Point defects in crystals that contain nitrogen and their distance to the site's neighbours and change in volume per atom

The table we put together listed the distance to the site's neighbours and change in volume per atom of 10 point defects in crystals that contain nitrogen, all calculated with SevenNet-l3i5 in SevenNet.

| crystal | crystal structure | defect | mean distance to neighbours (Å) | change in volume (%) |
|---|---|---|---|---|
| RuMoN2 | P6_3/mmc | 25% Sn | 2.676 | 5.9 |
| Zr3InN2 | P6_3/mmc | P-doped, cell of 36 atoms | 2.506 | 2.1 |
| ScZr3N4 | Pm-3m | O-doped, cell of 32 atoms | 2.337 | 0.1 |
| HfMoN2 | P-6m2 | Na-doped, cell of 36 atoms | 2.301 | -0.8 |
| TaNbCN | P3m1 | 11.1% Zr | 2.280 | 0.6 |
| Si3N4 | I-43d | Se-doped, cell of 28 atoms | 2.246 | 6.6 |
| ZnGeN2 | R3m | 14.3% Ag | 2.163 | 1.8 |
| ScN | zinc blende | 12.5% Mg | 2.155 | -0.9 |
| GaNO4 | I-4 | Sn-doped, cell of 24 atoms | 2.036 | 9.7 |
| Sn3N4 | P6_3/m | Ga-doped, cell of 28 atoms | 1.958 | -1.1 |

Put side by side, distance to the site's neighbours and change in volume per atom showed no clear relation for these crystals. Of all the crystals, Sn-doped GaNO4 had the largest change in volume per atom, 9.7 %, and Ga-doped Sn3N4 had the smallest change in volume per atom, -1.1 %.